## Maximum zone-centre phonon frequency without LO shift and density for a set of crystals of space group F-43m that contain sulfur

We report the maximum zone-centre phonon frequency without LO shift and density of 6 crystals of space group F-43m that contain sulfur, calculated at the PET-MAD-S 1.6 level with UPET. Mean atomic masses are taken from the chemical formulas rather than from the calculations.

| crystal | max. phonon at Γ, no LO shift (cm⁻¹) | density (g/cm³) | mean atomic mass (u) |
|---|---|---|---|
| InBH4S | 2359.6 | 3.9 | 23.1 |
| InBSF4 | 1047.6 | 4.4 | 33.4 |
| Zn4SO7 | 706.1 | 4.9 | 33.8 |
| CsLiMoS4 | 504.6 | 2.1 | 52.0 |
| NaIn5S8 | 361.8 | 4.3 | 61.0 |
| In5AuS8 | 360.9 | 5.3 | 73.4 |

In this table the mean atomic mass and the maximum zone-centre phonon frequency without LO shift put the crystals in exactly opposite order. The maximum zone-centre phonon frequency without LO shift ranges from 360.9 cm⁻¹ for In5AuS8 to 2359.6 cm⁻¹ for InBH4S.